# Effective electron mass and band gap of crystals of 5 elements

The following table covers 11 crystals of 5 elements and gives their effective electron mass and band gap as calculated with SCAN in VASP 6.6.1. The structures are relaxed with PBEsol first and then used as they are. We take the mean atomic mass from the formula. It is not a calculation result.

| crystal | mean atomic mass (u) | electron mass (mₑ) | band gap (eV) |
|---|---|---|---|
| BaSrC4S4N4 (C2) | 32.66 | 1.660 | 4.1 |
| TaNbVSbO10 (Pm) | 43.32 | 1.511 | 1.5 |
| NaLiTaNbO6 (R3) | 39.98 | 1.277 | 3.6 |
| NaTiSnBiO6 (R3) | 49.45 | 0.735 | 2.6 |
| Na2AsPH8O10 (Pm) | 14.54 | 0.666 | 4.8 |
| BaSrZrTiO6 (Pmmm) | 46.00 | 0.641 | 2.7 |
| BaSrTiPbO6 (Cm) | 57.60 | 0.389 | 2.0 |
| ScAlGaInO6 (Cm) | 35.25 | 0.353 | 3.4 |
| Zr2HfTiPb4O12 (Amm2) | 71.48 | 0.320 | 2.6 |
| HfTiSnPbO6 (F-43m) | 64.83 | 0.268 | 2.5 |
| CaAlPbBiO6 (F-43m) | 57.92 | 0.238 | 0.8 |

BaSrC4S4N4 has the largest effective electron mass in the table, at 1.660 mₑ, and CaAlPbBiO6 the smallest, at 0.238 mₑ. A larger effective electron mass usually goes with a lower mean atomic mass in this set. NaTiSnBiO6 and ScAlGaInO6 go the other way. NaTiSnBiO6 has the larger effective electron mass, 0.735 mₑ against 0.353 mₑ, and still its mean atomic mass is higher, 49.45 u against 35.25 u. The tendency also fails for TaNbVSbO10 relative to Na2AsPH8O10. The effective electron mass of TaNbVSbO10 is larger, at 1.511 mₑ against 0.666 mₑ, but its mean atomic mass is higher, at 43.32 u against 14.54 u. For the 4 crystals that contain lead, the effective electron mass averages 0.304 mₑ. The rest average 0.978 mₑ.